Data on density, Debye temperature and longitudinal speed of sound for crystals of space group Pm

The table below holds the density, Debye temperature and longitudinal speed of sound of 15 crystals of space group Pm, obtained from PET-OMat-S calculations performed in UPET.

| crystal | density (g/cm³) | elastic Debye temperature (K) | longitudinal speed of sound (km/s) |
|---|---|---|---|
| Ti2Al3Ag3 | 6.195 | 338.3 | 5.1 |
| Ga3InAs2N2 | 5.732 | 335.4 | 4.9 |
| Al3Ga3In2N8 | 5.322 | 595.5 | 7.3 |
| CoPtIr2Si4 | 11.027 | 386.9 | 5.3 |
| VPd2PtSi4 | 8.019 | 362.9 | 5.3 |
| Pd2PtIrSi4 | 9.862 | 365.6 | 5.2 |
| CoNi3B4 | 7.253 | 654.8 | 7.6 |
| In4SbAsP2 | 5.021 | 240.4 | 4.0 |
| Y3Sc3FeSbP | 4.941 | 316.2 | 4.8 |
| CdHg5Se6 | 7.170 | 152.1 | 2.9 |
| Ti3Co2Pt2Si | 9.876 | 299.2 | 4.9 |
| Ti7NiSi8 | 4.390 | 549.3 | 7.4 |
| ZrCu2PbTe4 | 6.940 | 186.6 | 3.3 |
| Ni4Si3Ge | 6.505 | 435.8 | 6.0 |
| HfTiMo2Si4 | 7.288 | 457.3 | 6.3 |

At the extremes of longitudinal speed of sound lie CoNi3B4, with 7.6 km/s, and CdHg5Se6, with 2.9 km/s. Crystals with a higher Debye temperature tend to have a higher longitudinal speed of sound as well. The trend does not hold for Al3Ga3In2N8 and Ti7NiSi8. Although the Debye temperature of Al3Ga3In2N8 is higher (595.5 K versus 549.3 K), its longitudinal speed of sound, 7.3 km/s, is lower than that of Ti7NiSi8, 7.4 km/s. A mean longitudinal speed of sound of 7.0 km/s is found for the 3 crystals that contain nickel, against 4.9 km/s for all others.